I calculated the change in volume per atom and distance to the site's neighbours of 12 point defects in crystals that contain oxygen with PBE in Quantum ESPRESSO, and the table below lists the results.

```
crystal    crystal structure                                                               defect  change in volume (%)  mean distance to neighbours (Å)
BaSrTi2O6               I4mm                                                             16.7% As                 32.31                            2.614
MgO                rock salt                                                             12.5% Bi                 15.32                            2.385
Ba2YCu3O7               Pmmm                                                             14.3% Cl                 12.51                            2.475
MnPbO4                  Cmmm  Bi-doped, −1.2% biaxial strain in the (001) plane, cell of 24 atoms                  3.66                            2.192
Sc2Si2O7                C2/m                                           Sb-doped, cell of 33 atoms                  3.01                            1.979
AlInO3                  Imma                                                              8.33% N                  1.44                            2.062
Al2O3                    R3m                      4.76% N, −2% biaxial strain in the (0001) plane                  1.41                            2.074
VCrO4                   Cmcm                                                             16.7% Mo                  1.40                            1.798
ZrO2                    Ccce                     12.5% Y, +1.5% biaxial strain in the (110) plane                  1.14                            2.276
ZrHfO4                  P2_1                                           Sc-doped, cell of 24 atoms                 -0.26                            2.197
Y2TaNbO8                  C2                                           Hf-doped, cell of 24 atoms                 -2.97                            2.243
Ba2SrO3                P-3m1                                                               25% La                 -4.21                            2.539
```

Of all entries, BaSrTi2O6 with 16.7% As comes out with the largest distance to the site's neighbours (2.614 Å), while VCrO4 with 16.7% Mo has the smallest (1.798 Å). As far as I can tell, the distance to the site's neighbours and the change in volume per atom vary independently in this table. For the 3 entries that contain barium, the mean distance to the site's neighbours comes to 2.543 Å, compared with 2.134 Å for all others.